Calculated band gap, formation energy and mean nearest-neighbour distance of crystals of space group Cm that contain sulfur

The table below lists the band gap, formation energy and mean nearest-neighbour distance of 9 crystals of space group Cm that contain sulfur, as calculated with optPBE-vdW in VASP. The mean atomic mass is given by the composition and is therefore independent of the calculations reported here.

```
crystal     band gap (eV)  mean atomic mass (u)  formation energy (eV/atom)  mean nearest-neighbour distance (Å)
Si2TeS3             1.786                    47                      -0.547                               2.2243
Ga3InTe2S4          1.756                    71                      -0.626                               2.4091
GaIn3Te2S4          1.488                    80                      -0.571                               2.4863
W4Te5S3             0.807                   122                      -0.344                               2.5644
Si2Te3S             0.629                    79                      -0.168                               2.3677
Nb5Se3S             0.000                    82                      -0.745                               2.6137
Zr5Se3S             0.000                    81                      -1.205                               2.7375
Hf5Se3S             0.000                   129                      -0.998                               2.7195
Ti5Se3S             0.000                    56                      -1.139                               2.5571
```

- A distinction can be drawn between the 4 crystals that contain selenium, with a mean band gap of 0.000 eV, and the rest, with 1.293 eV.
- Where the band gap is larger, the mean nearest-neighbour distance is usually smaller.
- GaIn3Te2S4 and Si2Te3S form an exception: the larger band gap belongs to GaIn3Te2S4 (1.488 eV, compared with 0.629 eV), whereas its mean nearest-neighbour distance (2.4863 Å) is larger than that of Si2Te3S (2.3677 Å).